### Crystals that contain oxygen and their mean nearest-neighbour distance and band gap

Calculations with revPBE, carried out in SIESTA 5.4.2, yielded the mean nearest-neighbour distance and band gap of the 12 crystals that contain oxygen shown in the table. Band gaps calculated with revPBE are usually smaller than measured ones.

| crystal | structure | mean nearest-neighbour distance (Å) | band gap (eV) |
|---|---|---|---|
| CsClO4 | F-43m | 1.827 | 5.25 |
| MgTiO3 | R-3 | 1.922 | 3.56 |
| ZrGeO4 | I4_1/a | 1.880 | 3.51 |
| La2BeSnO6 | R-3 | 2.043 | 3.40 |
| GaPN2O | Cm | 1.682 | 3.27 |
| GeO2 | C222_1 | 1.784 | 3.02 |
| PbTiO3 | R32 | 2.081 | 0.67 |
| Na3InO2 | Pmmm | 2.328 | 0.00 |
| Zr3NbO8 | R-3m | 2.205 | 0.00 |
| TcO2 | P2_1/c | 1.978 | 0.00 |
| GeSnO4 | Cmmm | 1.979 | 0.00 |
| ZnCd4O5 | I4/m | 2.276 | 0.00 |

A general tendency is observed for the band gap to fall as the mean nearest-neighbour distance rises. One departure is seen for MgTiO3, whose mean nearest-neighbour distance of 1.922 Å is larger than the 1.682 Å of GaPN2O, while its band gap of 3.56 eV is larger than the 3.27 eV of GaPN2O. Among the crystals listed, Na3InO2 has the largest mean nearest-neighbour distance, at 2.328 Å, and GaPN2O the smallest, at 1.682 Å.